For 8 crystals that contain phosphorus, the band gaps given below were obtained from PBE0-1/3 calculations performed with VASP. The structures entering these calculations had been optimized with r2SCAN. Unlike the other columns, the mean atomic mass is determined by the formula alone and is not a result of the calculations.

| crystal | structure | mean atomic mass (u) | band gap (eV) |
|---|---|---|---|
| P3N5 | Imm2 | 20.37 | 5.656 |
| Al7As3P4 | R3m | 38.40 | 3.106 |
| Ba3P2S8 | P-3m1 | 56.19 | 4.432 |
| Ba3AsPS8 | P3m1 | 59.57 | 3.765 |
| Ga7As3P4 | R3m | 59.77 | 3.119 |
| Ga2InAsP2 | I-4m2 | 65.19 | 2.719 |
| InP | zinc blende | 72.90 | 2.528 |
| In7As3P4 | R3m | 82.31 | 1.876 |

In general, a larger band gap is accompanied by a lower mean atomic mass. Not all crystals follow this pattern. The band gap is larger for Ba3AsPS8 (3.765 eV) than for Al7As3P4 (3.106 eV), whereas the mean atomic mass of Ba3AsPS8 (59.57 u) is higher than that of Al7As3P4 (38.40 u). The series Al7As3P4 3.106 eV, Ga7As3P4 3.119 eV, In7As3P4 1.876 eV shows no monotonic trend in the band gap down the group.